Calculated values: density and mean nearest-neighbour distance of crystals that contain boron

Below, 9 crystals that contain boron with their density and mean nearest-neighbour distance, each value calculated at the r2SCAN level in the unnamed code.

| crystal | structure | density (g/cm³) | mean nearest-neighbour distance (Å) |
|---|---|---|---|
| LuOs3B2 | P6/mmm | 16.21 | 2.32 |
| AlWB | Cmcm | 10.64 | 2.16 |
| Ru3OsB8 | Amm2 | 8.91 | 1.93 |
| ScRh3B | Pm-3m | 8.84 | 2.22 |
| GaBSb2 | P-4m2 | 5.81 | 2.42 |
| GdB3C3 | R3m | 5.38 | 1.67 |
| AlInBSb3 | Cm | 5.33 | 2.45 |
| Ba3B2As4 | P2_12_12_1 | 4.23 | 2.32 |
| Al2BN3 | P3m1 | 3.29 | 1.72 |

Mean nearest-neighbour distance ranges from 1.67 Å for GdB3C3 to 2.45 Å for AlInBSb3. Knowing the mean nearest-neighbour distance of a crystal here tells you little about its density.